# A table of elastic constant C13 and elastic constant C12 for crystals of four elements

In the table that follows, each of 7 crystals of four elements is listed with its elastic constant C13 and elastic constant C12, as calculated in MACE with MACE-MPA-0.

| crystal | C13 (GPa) | C12 (GPa) |
|---|---|---|
| CoNi2Ir3Si3 (P3m1) | 160.2 | 210 |
| Ti2CoNiO6 (R3) | 112.9 | 152 |
| ScAlFe4N2 (P-6m2) | 112.8 | 244 |
| BaAl2PbO6 (P4/mmm) | 96.3 | 127 |
| HfZnCu2Se4 (I-42m) | 51.1 | 53 |
| Zn3Cd2Se2S3 (R3m) | 34.2 | 44 |
| Al2Ga2Sb3As (R3m) | 28.9 | 34 |

Of all the crystals in the table, ScAlFe4N2 has the highest elastic constant C12, 244 GPa, and Al2Ga2Sb3As the lowest, 34 GPa. The elastic constant C13 and the elastic constant C12 tend to rise together: where the elastic constant C13 is higher, the elastic constant C12 is usually higher too. A case that runs against it is CoNi2Ir3Si3, whose elastic constant C13 of 160.2 GPa exceeds the 112.8 GPa of ScAlFe4N2, while its elastic constant C12 of 210 GPa is lower than the value for ScAlFe4N2, 244 GPa. Although the elastic constant C13 of Ti2CoNiO6 (112.9 GPa) is close to that of ScAlFe4N2 (112.8 GPa), the two crystals differ clearly in elastic constant C12, with 152 GPa and 244 GPa.